Formation energy, shear modulus, static permittivity and effective hole mass of crystals that contain barium

The table below lists the formation energy, shear modulus, static permittivity and effective hole mass of 8 crystals that contain barium, all calculated with LDA in VASP 6.6.1.

```
crystal     structure  formation energy (eV/atom)  shear modulus (GPa)  static relative permittivity  hole mass (mₑ)
BaCaLi2H6       Fm-3m                       -0.65                   52                          58.7             0.3
BaCa2Sb2        P-3m1                       -1.09                   18                          14.6             0.5
BaLiTeF        P4/nmm                       -2.47                   24                          10.6             0.6
Ba4I5Cl3           Pm                       -2.42                   13                           8.7             0.9
BaSrTiSnO6       Pmm2                       -3.08                   99                          37.7             1.0
BaSrTiSnO6      F-43m                       -3.08                  108                          38.1             1.0
Ba2ZrTiO6       Fm-3m                       -3.62                  112                          76.5             1.1
BaCaCl2F2        P4mm                       -3.47                   27                          10.8             1.4
```

Where the shear modulus is higher, the static permittivity is mostly higher too. The tendency has exceptions, among them BaLiTeF and BaCa2Sb2. Although the shear modulus of BaLiTeF is higher, at 24 GPa against 18 GPa, its static permittivity is lower: 10.6 against 14.6.